# Table of formation energy and Poisson's ratio for crystals that contain copper

Calculations with PBEsol in VASP give the formation energy and Poisson's ratio of the 10 crystals that contain copper listed below.

| crystal | structure | formation energy (eV/atom) | Poisson's ratio |
|---|---|---|---|
| KCuO | I4/mmm | -1.001 | 0.3136 |
| Al3Cu | R-3m | -0.055 | 0.3236 |
| LaCu2 | P6/mmm | -0.172 | 0.3759 |
| CuI | zinc blende | -0.287 | 0.3431 |
| Ti3Cu2Mo | P-3m1 | -0.091 | 0.3810 |
| KCuTe | P6_3/mmc | -0.556 | 0.2435 |
| AlCuAg | Imm2 | -0.131 | 0.3666 |
| Cu4ICl3 | P-43m | -0.367 | 0.3969 |
| KCu3O2 | R-3m | -0.610 | 0.4470 |
| CuCl | rock salt | -0.264 | 0.4357 |

Al3Cu has the highest formation energy in the table, -0.055 eV/atom, and KCuO has the lowest, at -1.001 eV/atom. The formation energy does not follow the Poisson's ratio in any clear way within this set. For the formation energy, the mean is -0.722 eV/atom over the 3 crystals that contain potassium and -0.195 eV/atom over all others.